### The minimum direct gap and formation energy of crystals that contain cerium

Using PBEsol in VASP, the minimum direct gap and formation energy were calculated for 12 crystals that contain cerium, and these values make up the table below. Unlike the other columns, the mean atomic mass was not calculated but taken from the formula of each crystal.

| crystal | structure | mean atomic mass (u) | minimum direct gap (eV) | formation energy (eV/atom) |
|---|---|---|---|---|
| Ce3HfO8 | P4/mmm | 60.57 | 1.9 | −3.53 |
| Ce3ZrO8 | C2/c | 53.30 | 2.0 | −3.52 |
| Ce3ZrO8 | P4/mmm | 53.30 | 2.0 | −3.52 |
| BaNaCeNbO6 | F-43m | 48.93 | 2.2 | −2.91 |
| BaCe2SnO6 | R3 | 63.23 | 1.4 | −2.83 |
| Sr2CeSnO6 | P4/mmm | 53.01 | 2.4 | −2.71 |
| BaNaCePO6 | F-43m | 42.74 | 1.4 | −2.65 |
| Ce2CdSnO6 | R3 | 60.74 | 0.7 | −2.41 |
| BaNaCeBiO6 | F-43m | 60.54 | 2.1 | −2.24 |
| CeSeO | half-Heusler | 78.36 | 1.1 | −1.85 |
| CePdSn | half-Heusler | 121.75 | 0.2 | −0.77 |
| CeRu4Sb12 | Im-3 | 117.97 | 0.2 | −0.35 |

In most cases, the crystals with a higher mean atomic mass are the ones whose minimum direct gap is smaller, so the two properties tend to change in opposite directions. BaNaCeBiO6 does not follow this trend, however: its mean atomic mass is higher than that of BaNaCePO6 (60.54 u against 42.74 u), yet its minimum direct gap, 2.1 eV, is larger than the 1.4 eV of BaNaCePO6. The crystals Ce2CdSnO6 and BaNaCeBiO6 show that a similar mean atomic mass does not mean a similar minimum direct gap, since their mean atomic mass values are 60.74 u and 60.54 u but their minimum direct gap values are 0.7 eV and 2.1 eV.

These calculations cannot tell whether every one of these crystals can be produced, and some of them are known only as hypothetical structures.